# Comparing density and volume per atom across crystals of space group Pnma

To get a feel for how such data can be read, we start from a table of 14 crystals of space group Pnma. Their density and volume per atom were calculated with MACE-MPA-0+D3(BJ) in MACE. The mean atomic mass in the table is not a result of the calculations. It follows directly from the chemical formula.

```
crystal  mean atomic mass (u)  density (g/cm³)  volume per atom (Å³)
TiSO5                      23             2.71                13.996
NbVO5                      32             3.10                17.119
Y3NbO7                     43             5.31                13.419
SrZrO3                     45             5.34                14.106
CdSnO3                     56             7.53                12.309
ScTa3O9                    56             8.31                11.254
YTa3O9                     60             8.43                11.761
LaTa3O9                    64             8.59                12.279
LuTa3O9                    66             9.60                11.468
BaCl2                      69             3.90                29.523
HfO2                       70            11.73                 9.931
Sb2Se3                     96             5.83                27.372
LaLuSe3                   110             6.92                26.426
BaI2                      130             5.20                41.611
```

If we sort the table by volume per atom, BaI2 comes out on top with 41.611 Å³, and HfO2 sits at the bottom with 9.931 Å³. As a rule of thumb for this table, a higher density mostly comes with a smaller volume per atom, even if not every pair of crystals follows it. An exception can be found in Sb2Se3 and TiSO5. With 5.83 g/cm³, Sb2Se3 has a higher density than TiSO5 with 2.71 g/cm³, yet its volume per atom (27.372 Å³) is larger than the volume per atom of TiSO5 (13.996 Å³). The larger volume per atom of Sb2Se3 would, on its own, make it less dense than TiSO5. Its atoms, however, are heavier on average, 96 u compared with 23 u, and since density is mean atomic mass over volume per atom, this is why Sb2Se3 ends up the denser crystal. Likewise, LaLuSe3 and Y3NbO7 do not follow the pattern. With 6.92 g/cm³, LaLuSe3 has the higher density, compared with 5.31 g/cm³ for Y3NbO7, and yet the volume per atom of LaLuSe3, which is 26.426 Å³, is larger than that of Y3NbO7, which is 13.419 Å³. Although LaLuSe3 has the larger volume per atom, it is the denser of the two. This is because its atoms are heavier on average, at 110 u against 43 u for Y3NbO7, and density is the mean atomic mass divided by the volume per atom. In ScTa3O9 11.254 Å³, YTa3O9 11.761 Å³, LaTa3O9 12.279 Å³, one element is exchanged for the next heavier member of its group, and each exchange raises the volume per atom. Among the crystals listed, 10 contain oxygen. Their volume per atom averages 12.764 Å³, compared with 31.233 Å³ for the others.